The densities of states near the Fermi level of crystals of four elements from calculation

For 10 crystals of four elements, the densities of states near the Fermi level were computed at the WC level with FLEUR. The values are given in the table. The calculations were carried out on structures relaxed with PBEsol. The mean atomic mass in the table was obtained directly from the formula and not from the calculations.

```
crystal     structure  mean atomic mass (u)  DOS within 0.2 eV of the Fermi level (states/eV per atom)
AlB2AsP2         P3m1                 30.91                                                       0.23
VCrMo2N4        P-6m2                 43.86                                                       0.46
ScZr2InN4        Cmmm                 49.78                                                       0.24
Al4CoNiRu2       R-3m                 53.46                                                       0.21
Ag2PdSnO4       I-4m2                 63.11                                                       0.31
Nb2WCN2         P-6m2                 68.28                                                       0.27
MnFeNiPd         Pmm2                 68.97                                                       0.87
HfTa2NbN4       P-6m2                 86.17                                                       0.19
Ta2WCN2         P-6m2                 97.63                                                       0.27
TaW2CN2          P3m1                 98.11                                                       0.31
```

The calculations placed MnFeNiPd at the top of the range in density of states near the Fermi level, with 0.87 states/eV per atom, and HfTa2NbN4 at the bottom, with 0.19 states/eV per atom. We found no systematic connection between the mean atomic mass and the density of states near the Fermi level here.